Below we give the volume per atom and formation energy for 10 crystals of space group P2/m, as calculated with PBEsol in CP2K. The mean atomic mass column reflects the composition only and is not a result of the calculations.

```
crystal	volume per atom (Å³)	formation energy (eV/atom)	mean atomic mass (u)
Ta3Ag	17.4	0.23	162.68
NbVMo2Se8	19.5	-0.47	80.63
ZrHf2MoN4	11.1	-1.65	75.02
ZrHf2TiN4	11.1	-1.99	69.01
NiPdRu2Si8	14.7	-0.34	49.33
TiNi2RuSi8	14.3	-0.33	40.92
LaSc2AlN4	12.6	-1.43	38.98
ZrTi7N8	9.7	-1.98	33.65
Sc2AlGaN4	10.1	-1.43	30.33
Na3Cr3GeO8	10.9	-1.97	28.37
```

The volume per atom and the formation energy follow a common trend: where the volume per atom is larger, the formation energy is usually higher too. Compared with Sc2AlGaN4, ZrHf2TiN4 has a larger volume per atom (11.1 Å³ against 10.1 Å³), yet a lower formation energy (-1.99 eV/atom against -1.43 eV/atom), contrary to the trend. The trend also fails for NbVMo2Se8 relative to TiNi2RuSi8. For NbVMo2Se8 we obtain a volume per atom of 19.5 Å³ and a formation energy of -0.47 eV/atom, and for TiNi2RuSi8 the values are 14.3 Å³ and -0.33 eV/atom. Thus NbVMo2Se8 has the larger volume per atom but the lower formation energy. The formation energy ranges from -1.99 eV/atom for ZrHf2TiN4 to 0.23 eV/atom for Ta3Ag. We split the table into the 5 crystals that contain nitrogen and the others. Their mean formation energy is -1.70 eV/atom and -0.58 eV/atom, respectively.